Using LAMMPS 22 Jul 2025 with EAM, we computed the maximum shift of a host atom and outward shift of the neighbours for a set of 13 platinum vacancies in crystals that contain platinum, listed in the table that follows.

```
crystal     crystal structure                                                                  defect  max. shift of a host atom (Å)  mean outward shift of neighbours (Å)
AuPt7                   Fm-3m                            Pt vacancy (next to 12 Pt), cell of 31 atoms                          0.026                                   0.0
FeNi6Pt                 Fm-3m                                            Pt vacancy, cell of 31 atoms                          0.050                                  -0.1
Pd2Pt                  I4/mmm                                            Pt vacancy, cell of 26 atoms                          0.054                                   0.0
FeCo2Ni4Pt              P-4m2                                            Pt vacancy, cell of 31 atoms                          0.060                                  -0.1
Fe3Pt              Cu3Au type                                            Pt vacancy, cell of 31 atoms                          0.067                                   0.0
AgPt                     R-3m                                            Pt vacancy, cell of 31 atoms                          0.069                                   0.0
CuPt                     R-3m                                            Pt vacancy, cell of 31 atoms                          0.074                                  -0.1
FePt                   P4/mmm                                            Pt vacancy, cell of 31 atoms                          0.077                                  -0.1
CoNiPt2                  Cmmm                              Pt vacancy (site 1 of 2), cell of 31 atoms                          0.081                                  -0.1
PdPt                   P4/mmm  Pt vacancy, −0.75% biaxial strain in the (001) plane, cell of 31 atoms                          0.090                                  -0.1
Fe6CoPt                P4/mmm                                            Pt vacancy, cell of 31 atoms                          0.090                                  -0.1
Cu3AgPt                   R3m                                            Pt vacancy, cell of 34 atoms                          0.104                                  -0.1
NiCuPt           half-Heusler                                            Pt vacancy, cell of 23 atoms                          0.778                                  -0.8
```

Among these crystals, the Pt vacancy in NiCuPt has the largest maximum shift of a host atom, at 0.778 Å, while the Pt vacancy in AuPt7 has the smallest maximum shift of a host atom, at 0.026 Å. As a rule, though not without exceptions, a crystal with a larger outward shift of the neighbours in this table has a smaller maximum shift of a host atom. Compare the Pt vacancy in AgPt with the Pt vacancy in FeNi6Pt: the outward shift of the neighbours is larger for the Pt vacancy in AgPt (0.0 Å against -0.1 Å), while the maximum shift of a host atom is larger (0.069 Å against 0.050 Å). For the 3 entries that contain copper, the mean maximum shift of a host atom comes to 0.319 Å, while the remaining crystals average 0.066 Å.